# Crystals of two elements: density, band gap and refractive index

The 19 crystals of two elements in the table below are compared by their density, band gap and refractive index. Every entry is a calculated value, obtained with r2SCAN+D3(BJ)-ATM as implemented in the unnamed plane-wave code.

| crystal | density (g/cm³) | band gap (eV) | long-wavelength refractive index |
|---|---|---|---|
| LiF (rock salt) | 2.8 | 10.5 | 1.413 |
| SiO2 (P3_221) | 2.7 | 6.7 | 1.551 |
| Li2O (antifluorite) | 2.1 | 5.8 | 1.653 |
| NaH (rock salt) | 1.5 | 4.4 | 1.701 |
| LaCl3 (P6_3/m) | 3.8 | 4.4 | 1.893 |
| CaO (rock salt) | 3.4 | 4.2 | 1.878 |
| SrO (rock salt) | 5.1 | 3.8 | 1.876 |
| MgTe (wurtzite) | 3.8 | 3.2 | 2.227 |
| LiO (P6_3/mmc) | 2.4 | 2.9 | 1.700 |
| Nb2O5 (C2/m) | 4.5 | 2.7 | 2.176 |
| BaO2 (I4/mmm) | 5.7 | 2.7 | 1.835 |
| SnO2 (Pbcn) | 7.1 | 2.1 | 2.046 |
| V2O5 (Pmmn) | 3.5 | 2.1 | 2.266 |
| AlP (zinc blende) | 2.4 | 1.9 | 2.705 |
| ZnTe (zinc blende) | 5.7 | 1.9 | 2.799 |
| GaP (zinc blende) | 4.2 | 1.8 | 3.051 |
| BP (zinc blende) | 3.0 | 1.4 | 2.956 |
| BAs (zinc blende) | 5.3 | 1.4 | 3.047 |
| BSb (zinc blende) | 6.2 | 0.8 | 3.277 |

The refractive index ranges from 1.413 for LiF to 3.277 for BSb. Broadly speaking, refractive index and band gap move in opposite directions in this table. The trend fails for LaCl3 against LiO: LaCl3 leads in refractive index (1.893 against 1.700), but its band gap is larger (4.4 eV against 2.9 eV). Separating out the 3 crystals that contain boron gives an average refractive index of 3.093 for this group and 2.048 for all others. The sequence BP 2.956, BAs 3.047, BSb 3.277 exchanges one element for the next one down its group, and the refractive index increases steadily along the way.